## The maximum shift of a host atom, defect formation energy and outward shift of the neighbours of tellurium vacancies from calculation

The following table gives 7 tellurium vacancies together with their maximum shift of a host atom, defect formation energy and outward shift of the neighbours, as obtained from r2SCAN+D3(BJ) calculations run in the unnamed code.

```
crystal	crystal structure	defect	max. shift of a host atom (Å)	defect formation energy (eV)	mean outward shift of neighbours (Å)
ThTe2I2	C2/m	Te vacancy (site 2 of 2), cell of 29 atoms	1.303	0.69	-1.3
TiMoTe2Se2	P3m1	Te vacancy (next to 3 Ti), cell of 23 atoms	0.997	0.83	0.3
BiSb5Te9	Cm	Te vacancy (site 6 of 9), cell of 29 atoms	0.857	1.73	-0.2
BiSb3Te6	Cm	Te vacancy (next to 1 Bi and 2 Sb), cell of 29 atoms	0.564	1.63	-0.2
Bi3SbTe6	Pm	Te vacancy (site 2 of 6), cell of 29 atoms	0.529	2.04	-0.1
NbWTe4	–	Te vacancy (next to 1 Nb and 2 W), sheet, cell of 35 atoms	0.488	2.28	-0.3
Ga3InTe2Se2	P3m1	Te vacancy (next to 3 Ga), cell of 31 atoms	0.207	2.83	-0.2
```

As a rule, though not without exceptions, the crystals whose maximum shift of a host atom is larger have a lower defect formation energy. Look at the Te vacancy in BiSb5Te9 and the Te vacancy in BiSb3Te6 to see that the rule is not strict: the Te vacancy in BiSb5Te9 has a larger maximum shift of a host atom (0.857 Å against 0.564 Å), but a higher defect formation energy (1.73 eV against 1.63 eV). The defect formation energy is highest for the Te vacancy in Ga3InTe2Se2 (2.83 eV) and lowest for the Te vacancy in ThTe2I2 (0.69 eV).

The defects are taken as neutral. Their energies are given for atoms exchanged with the pure elements.